Calculated band gap and volume per atom for crystals of space group C2

We report the band gap and volume per atom of 9 crystals of space group C2. Each value was calculated with PBE, as implemented in the unnamed plane-wave code.

| crystal | band gap (eV) | volume per atom (Å³) |
|---|---|---|
| HfO2 | 4.67 | 11.40 |
| Si2GeO6 | 4.56 | 13.62 |
| HfSi2O6 | 5.03 | 16.25 |
| CdHg2O3 | 0.87 | 16.86 |
| Hf2SiO6 | 4.61 | 20.93 |
| CuSb2 | 0.00 | 23.28 |
| Cd2HgS3 | 1.06 | 24.06 |
| Si3Sn4 | 0.00 | 25.68 |
| Pd2Bi2Te | 0.00 | 25.75 |

- A larger band gap is, in most cases, accompanied by a smaller volume per atom.
- The trend does not hold for HfSi2O6 and HfO2. Although the band gap of HfSi2O6 is larger (5.03 eV compared with 4.67 eV), its volume per atom is larger, at 16.25 Å³ against 11.40 Å³.
- Crystals that contain oxygen, 5 in number, have a mean volume per atom of 15.81 Å³, whereas the others have one of 24.69 Å³.

Calculations with PBE usually yield volumes slightly above measured values, and densities slightly below them.